Density, shear modulus, mean nearest-neighbour distance and Debye temperature for crystals that contain cobalt

The density, shear modulus, mean nearest-neighbour distance and Debye temperature of 19 crystals that contain cobalt were calculated with PET-OMat-S in UPET and are listed below.

| crystal | density (g/cm³) | shear modulus (GPa) | mean nearest-neighbour distance (Å) | elastic Debye temperature (K) |
|---|---|---|---|---|
| Mn3CoB4 (Pm) | 6.8 | 158.21 | 1.978 | 792 |
| Co3RhRu (Cm) | 10.6 | 109.97 | 2.505 | 460 |
| BeAlCo2 (Heusler) | 6.2 | 107.76 | 2.371 | 633 |
| Co2Ni3 (Immm) | 9.1 | 96.93 | 2.457 | 491 |
| CoNi6Pt (Fm-3m) | 10.9 | 95.01 | 2.534 | 434 |
| Mg4CoNiIr10B4 (P4/m) | 14.0 | 92.69 | 2.297 | 365 |
| TiNb3Co8 (P3m1) | 8.8 | 90.90 | 2.486 | 460 |
| MnFeCo2Ni4 (C2/m) | 8.7 | 87.43 | 2.497 | 473 |
| CoNi2Pd (R3m) | 9.7 | 83.68 | 2.498 | 426 |
| Al3Co2 (P-3m1) | 4.8 | 74.89 | 2.428 | 545 |
| Mn2CoPd (P4/mmm) | 8.5 | 65.02 | 2.559 | 388 |
| Cr2Co2SiGe (P-3m1) | 7.5 | 59.44 | 2.382 | 412 |
| FeCo2S4 (C2/m) | 5.2 | 56.78 | 2.236 | 453 |
| AlCoCu (Imma) | 6.5 | 54.00 | 2.487 | 411 |
| LaZnCo2Ni2 (Ama2) | 8.1 | 46.13 | 2.533 | 322 |
| Cd3CoO4 (Pm-3m) | 7.4 | 44.87 | 2.345 | 351 |
| TiCoF6 (P4/mmm) | 3.0 | 32.42 | 1.895 | 442 |
| CoCuAg2 (Pmm2) | 9.5 | 31.51 | 2.677 | 249 |
| CdCoC2S6 (R-3) | 3.7 | 22.85 | 1.876 | 320 |

The shear modulus tends to be higher where the Debye temperature is higher. Counterexample: FeCo2S4 and Mg4CoNiIr10B4. Debye temperature: 453 K and 365 K. Shear modulus: 56.78 GPa and 92.69 GPa. So FeCo2S4 has the higher Debye temperature and yet the lower shear modulus.

Mn3CoB4 has the highest shear modulus in the table, 158.21 GPa, and CdCoC2S6 the lowest, 22.85 GPa. Mean shear modulus: 103.55 GPa for the 3 crystals that contain manganese, 68.74 GPa for the rest. Though CoNi6Pt and TiCoF6 differ little in Debye temperature (434 K against 442 K), their shear moduli differ clearly (95.01 GPa against 32.42 GPa).